## Calculated formation energy, density of states near the Fermi level and density of crystals that contain rhodium

Given below: formation energy, density of states near the Fermi level and density of 15 crystals that contain rhodium. All values were calculated with LDA, using SIESTA.

```
crystal            formation energy (eV/atom)  DOS within 0.2 eV of the Fermi level (states/eV per atom)  density (g/cm³)
CoRhSb2O6 (P4mm)                      -1.1700                                                        0.5             7.38
AlRh (CsCl type)                      -1.1167                                                        0.3             8.38
Al3PtRhIr (P4mm)                      -1.0181                                                        0.2            11.77
Al2RhRu (P4/mmm)                      -0.9398                                                        0.4             8.31
SrRhAs (P6_3/mmc)                     -0.8387                                                        0.9             6.68
Al4NiRhRu2 (R-3m)                     -0.8328                                                        0.2             7.82
Li4RhH4 (I4/m)                        -0.5868                                                        0.1             2.96
BaRh2B2 (I4/mmm)                      -0.5386                                                        0.2             7.30
TaRh (P4/mmm)                         -0.4884                                                        0.7            15.67
AlAgPtRh (Pmmm)                       -0.4221                                                        0.8            12.52
TaCoRhRu (Pmmm)                       -0.3604                                                        0.9            14.00
YRh5 (P6/mmm)                         -0.2606                                                        1.2            10.40
RhIr (R-3m)                           -0.0226                                                        1.1            18.15
Rh2Ru (Immm)                           0.0086                                                        0.9            12.83
AuRh3 (Cmmm)                           0.2006                                                        1.6            14.83
```

The density of states near the Fermi level is highest for AuRh3 (1.6 states/eV per atom) and lowest for Li4RhH4 (0.1 states/eV per atom). In most cases, the crystal with the higher formation energy also has the higher density of states near the Fermi level. Li4RhH4 and CoRhSb2O6 go against this. Li4RhH4 has the higher formation energy (-0.5868 eV/atom against -1.1700 eV/atom), yet its density of states near the Fermi level is lower: 0.1 states/eV per atom against 0.5 states/eV per atom. Likewise, BaRh2B2 has a higher formation energy than Al2RhRu (-0.5386 eV/atom compared with -0.9398 eV/atom), whereas its density of states near the Fermi level is lower (0.2 states/eV per atom compared with 0.4 states/eV per atom). The formation energy of SrRhAs, -0.8387 eV/atom, is close to that of Al4NiRhRu2, -0.8328 eV/atom. Their densities of states near the Fermi level, 0.9 states/eV per atom and 0.2 states/eV per atom, are not. For the 5 crystals that contain aluminium, the density of states near the Fermi level averages 0.4 states/eV per atom. For the remaining crystals it averages 0.8 states/eV per atom.